### Crystals that contain antimony: mean nearest-neighbour distance and formation energy

We calculate the mean nearest-neighbour distance and formation energy of 15 crystals that contain antimony with r2SCAN in the unnamed plane-wave code, and the following table reports the results.

| crystal | structure | mean nearest-neighbour distance (Å) | formation energy (eV/atom) |
|---|---|---|---|
| Ca3Ag3Sb2P | P-6 | 2.8574 | −0.8195 |
| Zr2Sb | I4/mmm | 2.9330 | −0.7541 |
| Zr6ZnSb2 | P-62m | 2.8653 | −0.6275 |
| NaSbTe2 | P3m1 | 2.8873 | −0.4139 |
| In2SbAs | I-42m | 2.7023 | −0.3009 |
| Ga3Sb2As | Cmc2_1 | 2.5262 | −0.2751 |
| In6Sb3AsP2 | P31m | 2.6490 | −0.2542 |
| GaInSb2 | P3m1 | 2.7091 | −0.1989 |
| InAu2Sb | P2_1/m | 2.8226 | −0.1209 |
| In8AuSb | C222 | 2.8686 | −0.0887 |
| Cd2Ge2Sb3P | C2 | 2.5268 | −0.0340 |
| AuSb4 | C2/c | 2.8065 | 0.0993 |
| InB3Sb2P2 | R3m | 2.1292 | 0.1497 |
| Zn3Sb2P4 | P-43m | 2.5595 | 0.1831 |
| InSbAsN | P3m1 | 2.3462 | 0.3045 |

Among these crystals, Zr2Sb has the largest mean nearest-neighbour distance, 2.9330 Å, and InB3Sb2P2 the smallest, 2.1292 Å. A higher formation energy tends to go with a smaller mean nearest-neighbour distance in this table. One exception concerns AuSb4 and Ga3Sb2As: AuSb4 has the higher formation energy, 0.0993 eV/atom compared with −0.2751 eV/atom, but its mean nearest-neighbour distance, 2.8065 Å, is larger than the 2.5262 Å of Ga3Sb2As.